# The band gaps of crystals of four elements

Using the unnamed code and r2SCANh, we calculated the band gaps for 8 crystals of four elements, and the table shows the results. Before these calculations, the structures had been relaxed with rVV10. Mean atomic masses need no calculations of this kind, since the formula fixes them.

```
crystal,structure,band gap (eV),mean atomic mass (u)
GeSb2Te2Se2,R3m,0.6,104.2
ScGe2SbTe5,P3m1,0.7,105.6
GeSb2Te2S2,R3m,0.8,90.8
GeBi2Te2S2,R3m,1.0,115.7
VFeP2S6,C2,2.1,36.1
TaPb2BiO6,Pmm2,2.2,90.0
VMnP2S6,C2,2.3,36.0
Ba2TaBiO6,Pmm2,2.8,76.1
```

Crystals with a larger band gap tend to have a lower mean atomic mass, though not in every case. Not every crystal fits. GeBi2Te2S2 has a band gap of 1.0 eV and GeSb2Te2Se2 one of 0.6 eV, so the band gap of GeBi2Te2S2 is larger. Yet the mean atomic mass of GeBi2Te2S2 is higher: 115.7 u against 104.2 u. Among the 4 crystals that contain tellurium, the mean band gap is 0.8 eV. The remaining crystals average 2.4 eV. Of all the crystals here, Ba2TaBiO6 has the largest band gap (2.8 eV) and GeSb2Te2Se2 the smallest (0.6 eV).